# Films that contain gallium compared by electron affinity, band gap and ionisation energy

Below are 19 films that contain gallium. Their electron affinity, band gap and ionisation energy were calculated using LDA as implemented in VASP. The crystal structures had been relaxed beforehand with PBE.

| crystal | crystal structure | film | electron affinity (eV) | band gap (eV) | ionisation energy (eV) |
|---|---|---|---|---|---|
| LiGaSe2(11-20) | R3m | 10.1 Å | 4.93 | 0.86 | 5.79 |
| AlGaSbAs(11-20) | P3m1 | 8.5 Å | 4.23 | 1.05 | 5.28 |
| GaP(110) | zinc blende | 7.8 Å | 4.38 | 1.17 | 5.55 |
| GaIn2SbAs2(11-20) | P3m1 | 8.8 Å | 4.31 | 0.69 | 5.00 |
| AgGaS2(110) | – | 8 Å, S at the surface | 4.66 | 1.53 | 6.19 |
| GaAlSb2(11-20) | R3m | 8.8 Å | 4.25 | 0.67 | 4.91 |
| CaAl2GaAs(11-20) | P3m1 | 4.2 Å | 3.80 | 0.64 | 4.44 |
| AlGa2As3(100) | I-4m2 | 10.2 Å | 4.50 | 0.76 | 5.25 |
| GaSb(110) | zinc blende | 11.0 Å | 4.37 | 0.34 | 4.71 |
| ScGaO3(100) | C2/m | 12.7 Å | 3.55 | 3.30 | 6.85 |
| Ga2O3(100) | C2/m | 12.1 Å | 5.50 | 1.89 | 7.39 |
| GaAlN2(11-20) | P3m1 | 6.3 Å | 4.04 | 2.11 | 6.15 |
| Ga2Ag2TeS3(110) | – | 8 Å, Te at the surface | 4.20 | 1.56 | 5.76 |
| GaAs(110) | zinc blende | 6.1 Å | 4.95 | 0.28 | 5.23 |
| GaN(10-10) | wurtzite | 8.4 Å | 4.55 | 1.44 | 5.99 |
| Al3GaInAs5(11-20) | R3m | 8.2 Å | 4.31 | 1.09 | 5.39 |
| LiGaAsI(11-20) | R3m | 12.4 Å | 4.25 | 0.99 | 5.24 |
| AlGaO3(0001) | R-3 | 17.9 Å | 3.45 | 3.50 | 6.95 |
| AlGaAsN(11-20) | P3m1 | 7.2 Å | 4.82 | 0.42 | 5.24 |

In most cases a crystal with a higher ionisation energy also has a larger band gap. Not every pair fits. LiGaSe2(11-20) has an ionisation energy of 5.79 eV and Al3GaInAs5(11-20) one of 5.39 eV, yet the band gap of LiGaSe2(11-20) (0.86 eV) is smaller than that of Al3GaInAs5(11-20) (1.09 eV).

Likewise, GaAs(110) has a higher ionisation energy than CaAl2GaAs(11-20) (5.23 eV and 4.44 eV respectively), although the band gap of GaAs(110), 0.28 eV, is smaller than that of CaAl2GaAs(11-20), 0.64 eV. Splitting the table, the 3 crystals that contain oxygen give a mean band gap of 2.90 eV, the remainder 0.97 eV. At the top end, AlGaO3(0001) reaches a band gap of 3.50 eV, and at the bottom end GaAs(110) has 0.28 eV.